# Worked example: lattice parameter c, lattice parameter b and minimum optical phonon frequency of crystals of space group P2 that contain oxygen

We start with a table of 7 crystals of space group P2 that contain oxygen. Its columns show the lattice parameter c, lattice parameter b and minimum optical phonon frequency, each calculated with UPET at the PET-OMAD-S level.

\begin{tabular}{lrrr}
\hline
crystal & c (Å) & b (Å) & min. optical phonon at Γ (cm⁻¹) \\
\hline
TaVAl2O8 & 4.801 & 5.4186 & 134.4 \\
TaAl2SbO8 & 4.900 & 5.4416 & 142.6 \\
TaAl2BiO8 & 4.954 & 5.5082 & 118.0 \\
ZnCuW2O8 & 4.895 & 5.7339 & 88.1 \\
CaZnW2O8 & 5.006 & 5.8356 & 64.6 \\
CdCuW2O8 & 4.976 & 5.8715 & 69.8 \\
CdHgW2O8 & 5.086 & 5.9249 & 60.6 \\
\hline
\end{tabular}

There is a tendency here: the larger the lattice parameter b, the lower the minimum optical phonon frequency. It does not hold for every pair. Compared with TaVAl2O8, TaAl2SbO8 has the larger lattice parameter b (5.4416 Å against 5.4186 Å), yet its minimum optical phonon frequency of 142.6 cm⁻¹ is higher than the 134.4 cm⁻¹ of TaVAl2O8. The mean minimum optical phonon frequency is 131.7 cm⁻¹ for the 3 crystals that contain tantalum, and 70.8 cm⁻¹ for those that do not.